What follows is a table of 11 crystals that contain iron, each given with its volume per atom, maximum zone-centre phonon frequency without LO shift and minimum optical phonon frequency. None of these figures was measured: they come from calculations with SevenNet-l3i5, carried out in SevenNet.

| crystal | volume per atom (Å³) | max. phonon at Γ, no LO shift (cm⁻¹) | min. optical phonon at Γ (cm⁻¹) |
|---|---|---|---|
| CsSrFe4As4 (C2/m) | 19.982 | 279.5 | 53.9 |
| VFeCu2Sb2 (P4mm) | 16.261 | 244.1 | 70.6 |
| Ga6FeMo (C2/m) | 15.102 | 175.6 | -83.3 |
| FePt (P4/mmm) | 14.068 | 213.3 | 127.8 |
| Zn2Fe3Au (P-3m1) | 13.731 | 209.1 | 66.9 |
| Fe5Mo3 (Im-3m) | 12.569 | 285.4 | 79.2 |
| InFe6Si (R-3m) | 12.506 | 384.1 | 79.5 |
| Fe4Co3 (R3) | 11.589 | 264.0 | 127.2 |
| Fe4Ni3 (I4mm) | 11.384 | 333.8 | 85.8 |
| MnFe6 (C2/m) | 10.800 | 308.2 | 132.6 |
| Fe2WB3 (Amm2) | 8.930 | 707.6 | 108.7 |

Where the volume per atom is larger, the minimum optical phonon frequency is generally lower. One departure from the rule concerns FePt and InFe6Si. Although FePt has the larger volume per atom (14.068 Å³, compared with 12.506 Å³), its minimum optical phonon frequency of 127.8 cm⁻¹ is higher than the 79.5 cm⁻¹ of InFe6Si. In the table of phonon frequencies, a negative value stands for an imaginary frequency. Its presence means that the structure is not stable in this form.